**Table of net spin moments per atom for crystals of space group R-3m**

This table reports the net spin moments per atom of 10 crystals of space group R-3m, calculated with PBEsol using VASP. Prior to computing the properties, each structure was relaxed with PBE. The column of mean atomic masses is derived from the formulas rather than computed.

```
crystal,net moment per atom (μB),mean atomic mass (u)
FeCo,2.089,57
GaTlFe2Co4,1.275,78
CuCrO2,0.750,37
NaCrO2,0.746,27
MgNiO2,0.500,29
CdNiO2,0.499,51
MnCu6O8,0.188,38
MnCo6O8,0.187,36
CoMo,0.000,77
FeO,0.000,36
```

Within this set, the net spin moment per atom does not follow the mean atomic mass in any obvious way. The crystals GaTlFe2Co4 and CoMo have almost the same mean atomic mass, 78 u and 77 u, but clearly different values of net spin moment per atom, 1.275 μB and 0.000 μB.